## Calculated density of states near the Fermi level and work function for films with (100) faces

GPAW 26.7.0 with local orbitals was used to calculate the density of states near the Fermi level and work function of 7 films with (100) faces with PBE, and the results were entered in the table. The crystal structures had been relaxed beforehand with PBEsol.

```
crystal,crystal structure,film,DOS within 0.2 eV of the Fermi level (states/eV per atom),work function (eV)
MgGaN(100),P4/nmm,7.9 Å,0.179,3.6
WMo(100),Cmmm,11.0 Å,0.881,4.0
Co2C(100),Pnnm,6.5 Å,1.352,4.1
ZrPtGe2(100),Pmn2_1,6.1 Å,0.483,4.4
WMoSi4(100),C2/m,3.9 Å,1.104,4.4
OsB2(100),Pmmn,7.2 Å,0.306,5.1
IrO2(100),rutile,11.2 Å,0.797,6.1
```

The largest work function was calculated for IrO2(100), at 6.1 eV, and the smallest work function for MgGaN(100), at 3.6 eV. Sorting the crystals by density of states near the Fermi level left their values of work function without any clear pattern.